Calculated elastic constant C33, refractive index and birefringence of crystals that contain zinc

This report covers 7 crystals that contain zinc. Their elastic constant C33, refractive index and birefringence were obtained from r2SCAN calculations carried out in the unnamed plane-wave code and are given in the following table.

```
crystal    structure  C33 (GPa)  long-wavelength refractive index  birefringence, extraordinary less ordinary index
ZnS         wurtzite     151.94                              2.32                                            0.0237
ZnBe3SeS3        R3m     193.37                              2.30                                            0.0200
ZnS              R3m     149.74                              2.33                                            0.0099
ZnS           P6_3mc     147.48                              2.33                                            0.0064
Zn2SiSnO6         R3     329.17                              2.01                                           -0.0327
ZnGeO3           R-3     282.32                              2.00                                           -0.0429
ZnSnO3           R-3     228.68                              2.06                                           -0.0712
```

The table shows a tendency for the refractive index to decrease as the elastic constant C33 increases, though not without exceptions. This does not hold for Zn2SiSnO6 and ZnGeO3. The elastic constant C33 is 329.17 GPa for Zn2SiSnO6 and 282.32 GPa for ZnGeO3, while the refractive index is 2.01 and 2.00, so the refractive index of Zn2SiSnO6 is higher. The 4 crystals that contain sulfur have a mean elastic constant C33 of 160.63 GPa, compared with 280.06 GPa for the others. The elastic constant C33 ranges from 147.48 GPa for ZnS (P6_3mc) to 329.17 GPa for Zn2SiSnO6.